## Point defects in crystals that contain tungsten: distance to the site's neighbours, density of states near the Fermi level and change in volume per atom

This table contains calculated values of distance to the site's neighbours, density of states near the Fermi level and change in volume per atom for 12 point defects in crystals that contain tungsten. The calculations used HSE06 and were carried out in the unnamed plane-wave code.

```
crystal	crystal structure	defect	mean distance to neighbours (Å)	DOS within 0.4 eV of the Fermi level (states/eV per atom)	change in volume (%)
Al2WMo5	P-4m2	Mn-doped, cell of 32 atoms	2.83	0.4	-1.1
Ta15W	Pm-3m	V-doped, cell of 32 atoms	2.83	1.0	-0.8
Nb4WMo3	P4/mmm	Cr-doped, cell of 32 atoms	2.74	0.6	-0.7
WSi2	I4/mmm	Fe-doped, cell of 27 atoms	2.58	0.1	-0.6
Ta4Ru3W	I4/mmm	Zr-doped, cell of 32 atoms	2.77	0.5	0.6
Ir3W	P6_3/mmc	Ag-doped, cell of 24 atoms	2.76	0.4	0.8
Rh3W	P6_3/mmc	Ag-doped, cell of 24 atoms	2.74	0.5	1.0
W	bcc	3.12% La	2.80	0.3	1.6
Ni4W	I4/m	Au-doped, cell of 30 atoms	2.60	0.5	2.1
WB2	P6_3/mmc	Al-doped, cell of 48 atoms	1.91	0.2	2.5
W2B	I4/mcm	Ga-doped, cell of 24 atoms	2.47	0.4	3.0
WN	WC type	12.5% La	2.42	0.3	8.4
```

The largest value of change in volume per atom is found for WN with 12.5% La, the smallest for Mn-doped Al2WMo5. The two values are 8.4 % and −1.1 %. Crystals with a larger change in volume per atom mostly have a smaller distance to the site's neighbours.

Compare W with 3.12% La (change in volume per atom 1.6 %, distance to the site's neighbours 2.80 Å) with Fe-doped WSi2 (change in volume per atom −0.6 %, distance to the site's neighbours 2.58 Å). Here the crystal with the larger change in volume per atom has the larger distance to the site's neighbours. The comparison of Zr-doped Ta4Ru3W with Cr-doped Nb4WMo3 gives a further deviation. Although the change in volume per atom of Zr-doped Ta4Ru3W is larger (0.6 % against −0.7 %), the distance to the site's neighbours of Zr-doped Ta4Ru3W is larger (2.77 Å against 2.74 Å).